The table lists Poisson's ratio and shear modulus for 11 crystals that contain selenium. All values were calculated with AM05 in VASP 6.6.1.

```
crystal	Poisson's ratio	shear modulus (GPa)
CuSe (zinc blende)	0.434	10.7
Se3S (Im-3m)	0.424	13.2
Y2Se3 (P-3m1)	0.394	13.3
Hg2SeS (P-4m2)	0.361	15.9
Cd2SeS (P-4m2)	0.354	17.5
CdSe (zinc blende)	0.353	16.2
Mg2AlCuSe4 (I-42m)	0.338	20.4
WSe3 (ReO3 type)	0.332	31.3
Cd2PbSe2S (P-3m1)	0.317	27.1
Zn3Te2Se (P3m1)	0.288	25.4
Be4Se3O (P-43m)	0.220	65.6
```

The highest Poisson's ratio belongs to CuSe. The lowest belongs to Be4Se3O. The Poisson's ratio and the shear modulus tend to move in opposite directions. The tendency does not hold for WSe3 and Zn3Te2Se. WSe3 has a higher Poisson's ratio (0.332 vs. 0.288). Its shear modulus is nonetheless higher (31.3 GPa vs. 25.4 GPa).